### Mean nearest-neighbour distance and density of crystals that contain arsenic

For 12 crystals that contain arsenic, the table gives the mean nearest-neighbour distance and density as calculated with PET-MAD-S 1.6. The calculations were run in UPET 0.3.1.

| crystal | structure | mean nearest-neighbour distance (Å) | density (g/cm³) |
|---|---|---|---|
| CsAsF6 | R-3 | 1.916 | 3.97 |
| AlAsPN | R3m | 2.075 | 3.66 |
| B2SbAs | P3m1 | 2.125 | 5.71 |
| Ga4AsP3 | Amm2 | 2.370 | 4.45 |
| MgGeAs2 | P3m1 | 2.442 | 4.05 |
| Al3SbAs2 | Cmc2_1 | 2.501 | 3.90 |
| In2CuAsSe2 | I-4m2 | 2.525 | 5.64 |
| NaAsIN | R3m | 2.535 | 5.02 |
| Nb3AsP2 | Cm | 2.548 | 6.97 |
| BaCu2AsP | I4mm | 2.565 | 6.16 |
| GaIn4As5 | Cm | 2.583 | 5.49 |
| NbSiAs | P4/nmm | 2.617 | 6.67 |

Of all the crystals here, Nb3AsP2 has the highest density (6.97 g/cm³), while AlAsPN has the lowest (3.66 g/cm³). There is a general tendency for the density and the mean nearest-neighbour distance to rise together, though not in every case.

B2SbAs and Al3SbAs2 go against this. The density of B2SbAs is higher (5.71 g/cm³ against 3.90 g/cm³), but its mean nearest-neighbour distance is smaller than that of Al3SbAs2 (2.125 Å against 2.501 Å). Although CsAsF6 and Al3SbAs2 are close in density (3.97 g/cm³ against 3.90 g/cm³), their mean nearest-neighbour distances are well apart, at 1.916 Å and 2.501 Å.